This table records the volume per atom, density and minimum direct gap obtained for 8 crystals that contain phosphorus. All values were calculated with optB88-vdW in SIESTA 5.4.2.

| crystal | structure | volume per atom (Å³) | density (g/cm³) | minimum direct gap (eV) |
|---|---|---|---|---|
| KPH2SO3 | Cm | 13.9 | 2.267 | 4.652 |
| MnPS3 | C2/m | 20.5 | 2.953 | 1.156 |
| Al4As3P | Amm2 | 23.2 | 3.249 | 1.615 |
| AlGa2P3 | P6_3mc | 21.3 | 3.365 | 1.495 |
| AlGa2AsP2 | P3m1 | 22.2 | 3.774 | 1.052 |
| GaInP2 | P-4m2 | 23.9 | 4.279 | 0.636 |
| CdGeP2 | I-42d | 23.6 | 4.336 | 0.408 |
| La2CdP2Te | P-6m2 | 34.8 | 4.605 | 1.452 |

The highest density was found for La2CdP2Te, at 4.605 g/cm³. The lowest density belonged to KPH2SO3, at 2.267 g/cm³. Crystals with a larger volume per atom mostly had a higher density as well.

One exception was Al4As3P: its volume per atom was larger than that of AlGa2P3 (23.2 Å³ against 21.3 Å³), yet its density was lower (3.249 g/cm³ against 3.365 g/cm³). Each density was computed from two quantities, the mean atomic mass in u and the volume per atom in Å³. Their quotient, multiplied by 1.6605, gave the density in g/cm³. The volume per atom of Al4As3P (23.2 Å³) was close to that of CdGeP2 (23.6 Å³). Their density, however, was clearly different, at 3.249 g/cm³ and 4.336 g/cm³.